# Calculated mean nearest-neighbour distance and formation energy of crystals of three elements

For 11 crystals of three elements I computed mean nearest-neighbour distance and formation energy at the PBE+D3(BJ) level in VASP. The table gives the values. I derived the mean atomic mass from each formula. It is not a calculated result.

```
crystal,structure,mean atomic mass (u),mean nearest-neighbour distance (Å),formation energy (eV/atom)
Sc6TeSe5,P3m1,66,2.70,-1.421
NbMoS4,P-3m1,53,2.43,-1.069
TiIrBr6,C2/c,90,2.50,-0.953
Nb4Te7Se,Pm,112,2.76,-0.461
ReMoSe4,C2/m,100,2.51,-0.406
GaInTe2,P6_3mc,110,2.70,-0.265
Au2BrCl,I4_1md,127,2.35,-0.182
Be3CS,P3m1,14,1.90,-0.123
InB7P8,Pmm2,27,1.88,0.207
NbBiC2,P6_3mc,81,2.12,0.836
AlB6Sb7,Fmm2,67,2.17,0.874
```

Of all the crystals, Nb4Te7Se has the largest mean nearest-neighbour distance, at 2.76 Å, and InB7P8 has the smallest, at 1.88 Å. Sorting by formation energy shows a tendency: the crystals with a higher formation energy mostly have a smaller mean nearest-neighbour distance.

This does not hold for GaInTe2 and NbMoS4. Although GaInTe2 has the higher formation energy (−0.265 eV/atom against −1.069 eV/atom), its mean nearest-neighbour distance of 2.70 Å is larger than that of NbMoS4, 2.43 Å. I also find the tendency broken by AlB6Sb7 and Be3CS. The formation energy of AlB6Sb7 is higher, 0.874 eV/atom compared with −0.123 eV/atom, but its mean nearest-neighbour distance of 2.17 Å is larger than the 1.90 Å of Be3CS.